Copper-doped crystals with their calculated change in volume per atom, distance to the site's neighbours and substitution energy

The change in volume per atom, distance to the site's neighbours and substitution energy of 11 copper-doped crystals are collected here. Each value is the result of a calculation with PBEsol in the unnamed plane-wave code.

\begin{tabular}{lrrrrr}
\hline
crystal & crystal structure & defect & change in volume (\%) & mean distance to neighbours (Å) & substitution energy (eV) \\
\hline
AuPt & WC type & Cu-doped, cell of 36 atoms & -0.9 & 2.7827 & -0.4 \\
WSi2 & P6\_222 & Cu-doped, cell of 27 atoms & 0.1 & 2.5944 & 0.1 \\
MnZnS2 & P4/mmm & Cu-doped, cell of 32 atoms & -0.6 & 2.5037 & 0.3 \\
Zn5CdTe5S & P3m1 & Cu-doped, cell of 48 atoms & -1.7 & 2.5277 & 0.6 \\
Al4Ni3Rh & P4/mmm & Cu-doped, cell of 32 atoms & 0.5 & 2.4971 & 0.8 \\
Al2GaCo3 & P4/mmm & Cu-doped, cell of 24 atoms & -0.6 & 2.4533 & 0.9 \\
CoNiPt2Si4 & Pm & Cu-doped, cell of 32 atoms & 0.6 & 2.5442 & 1.3 \\
NiB & Cmcm & Cu-doped, cell of 24 atoms & 0.9 & 2.1869 & 1.4 \\
TiZnO3 & R3c & Cu-doped, cell of 40 atoms & -0.1 & 2.0881 & 2.3 \\
ZnGa2O4 & spinel & Cu-doped, cell of 28 atoms & 0.0 & 1.9678 & 2.7 \\
Zr2HfSnS2O6 & Fmm2 & Cu-doped, cell of 24 atoms & 7.1 & 2.1448 & 8.6 \\
\hline
\end{tabular}

There is a broad trend in the table. A higher substitution energy tends to go with a smaller distance to the site's neighbours, though not in every case. Not every crystal fits. Cu-doped CoNiPt2Si4 has the higher substitution energy (1.3 eV, against 0.3 eV for Cu-doped MnZnS2) but the larger distance to the site's neighbours (2.5442 Å, against 2.5037 Å). Cu-doped AuPt has the largest distance to the site's neighbours in the table, 2.7827 Å. The smallest distance to the site's neighbours belongs to Cu-doped ZnGa2O4, at 1.9678 Å.

All defects here are neutral, and their energies refer to exchange of atoms with the pure elements.